The density of states near the Fermi level, Poisson's ratio, longitudinal speed of sound and mean nearest-neighbour distance in the following table were computed in VASP with optB88-vdW, for 8 crystals that contain niobium.

```
crystal     structure  DOS within 0.2 eV of the Fermi level (states/eV per atom)  Poisson's ratio  longitudinal speed of sound (km/s)  mean nearest-neighbour distance (Å)
NbAlRu2       Heusler                                                       0.07             0.29                                6.52                                2.677
NbNiSi   half-Heusler                                                       0.97             0.33                                6.36                                2.456
NbMo2          I4/mmm                                                       0.51             0.32                                6.16                                2.759
NbGe2          I4/mmm                                                       0.33             0.18                                5.95                                2.786
NbMo        CsCl type                                                       0.60             0.34                                5.92                                2.794
NbIr3      Cu3Au type                                                       0.42             0.24                                5.62                                2.784
NbRe2          I4/mmm                                                       0.83             0.32                                5.35                                2.754
TaNbW2        Heusler                                                       0.70             0.35                                4.73                                2.804
```

The Poisson's ratio ranges from 0.18 for NbGe2 to 0.35 for TaNbW2. Crystals with a higher density of states near the Fermi level mostly have a higher Poisson's ratio as well.

Compare NbNiSi and TaNbW2: the density of states near the Fermi level is higher for NbNiSi (0.97 states/eV per atom, against 0.70 states/eV per atom), but the Poisson's ratio is lower (0.33, against 0.35). The same happens with NbRe2 and NbMo. Although NbRe2 has a higher density of states near the Fermi level than NbMo (0.83 states/eV per atom versus 0.60 states/eV per atom), it has a Poisson's ratio of 0.32, which is lower than the 0.34 found for NbMo.